The table below gives the defect formation energy and gap between filled and empty levels of 6 point defects in crystals that contain bromine, calculated with LDA in GPAW.

```
crystal,crystal structure,defect,defect formation energy (eV),gap between filled and empty levels (eV)
CsPbBr3,I4/mcm,"Br vacancy (6-fold site), cell of 29 atoms",3.4,0.000
CsPb2Br5,I4/mcm,"Cs vacancy, cell of 31 atoms",5.0,0.000
MgSn2Br6,P-31m,"Br vacancy, cell of 26 atoms",2.8,0.000
Cu2BrCl,P2_13,"Br-on-Cl antisite, cell of 32 atoms",0.2,0.300
RbKIBr,R3m,"Br-on-I antisite, cell of 28 atoms",-0.4,3.674
Na2BrCl,R-3m,"Cl-on-Br antisite, cell of 28 atoms",-0.3,4.239
```

Here defect formation energy and gap between filled and empty levels tend to go in opposite directions: where the defect formation energy is higher, the gap between filled and empty levels is mostly smaller. The tendency does not hold everywhere. Take the Cl-on-Br antisite in Na2BrCl and the Br-on-I antisite in RbKIBr: the Cl-on-Br antisite in Na2BrCl has the higher defect formation energy, -0.3 eV against -0.4 eV, but its gap between filled and empty levels of 4.239 eV is larger than the 3.674 eV of the Br-on-I antisite in RbKIBr. Of all the crystals listed, the Cs vacancy in CsPb2Br5 has the highest defect formation energy (5.0 eV) and the Br-on-I antisite in RbKIBr the lowest (-0.4 eV). For the defects, two conventions apply: they are neutral, and their energies are for exchange of atoms with the pure elements.